Below are elastic constant C12, density and lattice parameter a of 8 crystals of space group P6mm. None of the values is measured. They were computed in UPET with PET-OMat-S.

```
crystal	C12 (GPa)	density (g/cm³)	a (Å)
YHf3Mn3Ge6	35	8.769	5.642
Sr2Zn5Ag5	37	6.920	5.728
YTa3Mn3Ge6	57	9.376	5.469
YV3Mn3Ge6	61	7.154	5.214
ZrCo6SiGe5	94	8.167	5.026
TiCo6Si3Ge3	95	7.265	4.939
HfCo6SiGe5	98	9.071	5.013
VCo6Si3Ge3	100	7.356	4.930
```

The lattice parameter a and the density show no clear relation in this table. For density, YTa3Mn3Ge6 leads with 9.376 g/cm³. Sr2Zn5Ag5 comes last with 6.920 g/cm³.